Here we collect the volume per atom, density and minimum direct gap of 9 crystals of two elements. The values come from calculations with revPBE+D3, run in SIESTA.

```
crystal            volume per atom (Å³)  density (g/cm³)  minimum direct gap (eV)
BiI (C2/m)                        41.49              6.7                      0.7
BaS (rock salt)                   33.13              4.2                      2.6
GaSe (P-6m2)                      25.58              4.8                      0.6
GaS (P-6m2)                       22.03              3.8                      1.5
AlP (zinc blende)                 20.45              2.4                      3.5
ZnS (P6_3mc)                      19.64              4.1                      2.6
SnO2 (rutile)                     12.85              6.5                      0.3
BiF3 (Fm-3m)                      12.26              9.0                      4.0
LiO (P6_3/mmc)                     8.01              2.4                      2.1
```

The minimum direct gap and the density show no clear relation in this table.